## Crystals with the Heusler structure that contain germanium: density of states near the Fermi level and Fermi velocity

Calculated density of states near the Fermi level and Fermi velocity are tabulated for 8 crystals with the Heusler structure that contain germanium. Calculations were done with PBE in SIESTA. The crystal structures had been relaxed with a different method, PBEsol, before these calculations. Mean atomic masses are taken from the formulas, not from the calculations.

| crystal | DOS within 0.2 eV of the Fermi level (states/eV per atom) | mean Fermi velocity (×10⁵ m/s) | mean atomic mass (u) |
|---|---|---|---|
| BeCo2Ge | 0.498 | 2.9 | 49.88 |
| MnCo2Ge | 0.313 | 5.2 | 61.36 |
| Co2NiGe | 1.200 | 2.4 | 62.30 |
| ZnCo2Ge | 0.655 | 2.6 | 63.97 |
| LiPd2Ge | 0.431 | 7.4 | 73.10 |
| Mo2SiGe | 1.138 | 4.4 | 73.15 |
| Ru2SiGe | 0.157 | 8.9 | 75.71 |
| Ir2SiGe | 1.160 | 3.2 | 121.29 |

A higher Fermi velocity mostly goes with a lower density of states near the Fermi level here. The trend is not followed by Mo2SiGe and BeCo2Ge. The Fermi velocity of Mo2SiGe is higher (4.4 ×10⁵ m/s, against 2.9 ×10⁵ m/s for BeCo2Ge), while the density of states near the Fermi level of Mo2SiGe, at 1.138 states/eV per atom, is higher than the 0.498 states/eV per atom of BeCo2Ge. The tendency is also broken by Ir2SiGe and ZnCo2Ge. The Fermi velocity of Ir2SiGe is higher than that of ZnCo2Ge (3.2 ×10⁵ m/s compared with 2.6 ×10⁵ m/s), yet Ir2SiGe shows a higher density of states near the Fermi level (1.160 states/eV per atom compared with 0.655 states/eV per atom).